The table lists the minimum optical phonon frequency, mean nearest-neighbour distance and maximum zone-centre phonon frequency without LO shift of 6 crystals that contain boron. All values were calculated with r2SCAN+rVV10 in VASP.

```
crystal	structure	min. optical phonon at Γ (cm⁻¹)	mean nearest-neighbour distance (Å)	max. phonon at Γ, no LO shift (cm⁻¹)
MgAgBO3	P6_3/mmc	-201.32	1.694	1226.64
BSbAs2	P-3m1	-28.70	2.296	764.40
B2Te3	R-3c	26.99	2.171	674.52
BAs	P3m1	28.76	1.944	850.13
AlB2N3	Fmm2	45.80	1.512	1215.97
B2SbAs	P3m1	110.57	2.123	676.54
```

The mean nearest-neighbour distance of BSbAs2 is the largest in this set, at 2.296 Å. At the other end, AlB2N3 has a mean nearest-neighbour distance of 1.512 Å. Maximum zone-centre phonon frequency without LO shift and mean nearest-neighbour distance tend to move in opposite directions. Where the maximum zone-centre phonon frequency without LO shift is higher, the mean nearest-neighbour distance is usually smaller. The trend does not hold for MgAgBO3 and AlB2N3. MgAgBO3 has a higher maximum zone-centre phonon frequency without LO shift than AlB2N3 (1226.64 cm⁻¹ and 1215.97 cm⁻¹). Its mean nearest-neighbour distance of 1.694 Å is still larger than the 1.512 Å of AlB2N3. A negative entry among the phonon frequencies marks an imaginary mode. Such a mode means that this form of the structure is not stable.